Calculations with PBE, carried out in VASP, give the band gap, formation energy, volume per atom and density of states near the Fermi level of the 8 crystals that contain caesium listed below.

| crystal | band gap (eV) | formation energy (eV/atom) | volume per atom (Å³) | DOS within 0.2 eV of the Fermi level (states/eV per atom) |
|---|---|---|---|---|
| CsAgF3 (I4/mcm) | 0.000 | -1.89 | 18.8 | 0.22 |
| CsFeNiAs2 (I-4m2) | 0.000 | -0.36 | 22.4 | 0.52 |
| Cs2WCl6 (Fm-3m) | 0.000 | -1.40 | 32.6 | 1.47 |
| CsInCl3 (P6_3/mmc) | 0.000 | -1.33 | 34.4 | 0.82 |
| Cs2MnCuI6 (P-3m1) | 0.000 | -0.91 | 40.3 | 0.49 |
| Cs2HfAsP (Immm) | 0.000 | -0.23 | 41.0 | 1.09 |
| CsTlI3 (cubic perovskite) | 0.000 | -0.98 | 49.8 | 0.29 |
| CsRb (CsCl type) | 0.000 | -0.01 | 102.6 | 1.09 |

Where the formation energy is higher, the volume per atom is mostly larger too. Compared with CsInCl3, CsFeNiAs2 has the higher formation energy (-0.36 eV/atom against -1.33 eV/atom). Even so, its volume per atom is smaller: 22.4 Å³ against 34.4 Å³. Of all the entries, CsRb reaches the highest formation energy and CsAgF3 the lowest formation energy, at -0.01 eV/atom and -1.89 eV/atom respectively.

Compared with measurement, band gaps from PBE are usually too small. Some of these crystals exist only on paper, and calculations like these do not show which of them can be made.